In the following table I have gathered the substitution energy, change in volume per atom and density of states near the Fermi level of 12 point defects in crystals that contain carbon, which were obtained from PBEsol calculations carried out in VASP 6.6.1.

```
crystal	crystal structure	defect	substitution energy (eV)	change in volume (%)	DOS within 0.4 eV of the Fermi level (states/eV per atom)
Si3C	P-4m2	P-doped, +1.2% biaxial strain in the (001) plane, cell of 32 atoms	-0.93	-0.8	0.1
Si3Ge2C	I-4m2	B-doped, cell of 30 atoms	-0.96	1.1	0.2
Ge2PbC3	P3m1	Sn-doped, cell of 24 atoms	0.42	2.6	0.2
Y2H2C	P-3m1	N-doped, cell of 30 atoms	-3.33	-1.5	0.2
YC2	I4/mmm	Ca-doped, cell of 24 atoms	0.88	1.0	0.2
HfTiCN	R3m	Ta-doped, cell of 28 atoms	0.91	-0.7	0.3
Nb2PC	P6_3/mmc	B-doped, cell of 32 atoms	-0.19	0.4	0.3
WSiC2	P3m1	Ta-doped, cell of 32 atoms	-0.87	0.6	0.3
Hf2Mo2C3	R3m	W-doped, cell of 28 atoms	0.16	0.0	0.4
VSiC2	R3m	Fe-doped, cell of 28 atoms	1.06	-0.7	0.5
TiAl2Mo3C2	P3m1	P-doped, cell of 32 atoms	1.49	2.8	0.5
TaVC2	I4_1/amd	Mn-doped, cell of 32 atoms	2.08	-1.7	0.5
```

Knowing the change in volume per atom of a crystal in this table does not give a clear indication of its density of states near the Fermi level. Of all the crystals in the table, P-doped TiAl2Mo3C2 has the largest change in volume per atom at 2.8 %, while Mn-doped TaVC2 has the smallest change in volume per atom at -1.7 %. It is assumed that the defects are neutral, and the energies correspond to exchanging atoms with the pure elements.